### Crystals that contain iron: calculated maximum atomic spin moment, degree of spin polarisation near the Fermi level, density and volume per atom

For 19 crystals that contain iron, we calculated the maximum atomic spin moment, degree of spin polarisation near the Fermi level, density and volume per atom with LDA, using VASP 6.6.1, and the results are collected in the table below.

```
crystal      structure  max. spin moment of an atom (μB)  degree of spin polarisation (%)  density (g/cm³)  volume per atom (Å³)
La2ScFeS6       P4/mmm                              2.01                            79.40              4.8                  19.8
FePd3Pt4         P-4m2                              3.03                             3.05             16.9                  14.2
Ba2TaFeO6       P4/mmm                              2.73                            42.23              7.9                  12.7
Fe2Ni2Pd5Si     P4/mmm                              2.75                            61.79             10.3                  12.7
FeRh              Cmmm                              2.52                            18.98             10.6                  12.4
Fe3Pt             R-3m                              2.57                            33.50             12.3                  12.2
BaYFeCuO5         P4mm                              3.10                            25.92              6.6                  11.9
FeCoIrSi         F-43m                              2.49                            65.61             11.9                  11.7
FeCo2Pd         P4/mmm                              2.58                            47.16             10.2                  11.4
Fe5Co3Ni2       P4/mmm                              2.56                            64.59              9.0                  10.6
FeCo              P2/c                              2.31                            40.45              9.1                  10.4
Fe4Ni             Fmmm                              2.04                            11.32              9.0                  10.4
Mn2Fe4CoNi         R3m                              2.06                            10.69              9.1                  10.3
Fe2Si            P-3m1                              2.36                            31.88              7.6                  10.2
Fe2Ni3            R-3m                              0.28                            15.43              9.7                   9.9
Li2InFeO4        I-4m2                              2.39                            74.80              5.5                   9.3
Fe2B            I4/mcm                              1.10                            18.34              8.2                   8.2
Fe2CoNiB4           Pm                              0.52                            51.87              7.6                   7.5
FeHO2             Cmcm                              0.93                            96.06              5.0                   7.4
```

Crystals with a larger maximum atomic spin moment tend to have a larger volume per atom as well. The trend does not hold for FeCo2Pd and La2ScFeS6. Although the maximum atomic spin moment of FeCo2Pd, 2.58 μB, is larger than that of La2ScFeS6, 2.01 μB, its volume per atom is smaller, at 11.4 Å³ against 19.8 Å³. The comparison of Li2InFeO4 with Fe4Ni departs from the tendency as well, since Li2InFeO4 has the larger maximum atomic spin moment, 2.39 μB compared with 2.04 μB, while its volume per atom is smaller, at 9.3 Å³ against 10.4 Å³. The largest volume per atom in the table belongs to La2ScFeS6 (19.8 Å³), and the smallest belongs to FeHO2 (7.4 Å³). La2ScFeS6 and Fe4Ni have nearly the same maximum atomic spin moment (2.01 μB and 2.04 μB), but their volume per atom differs clearly, at 19.8 Å³ and 10.4 Å³.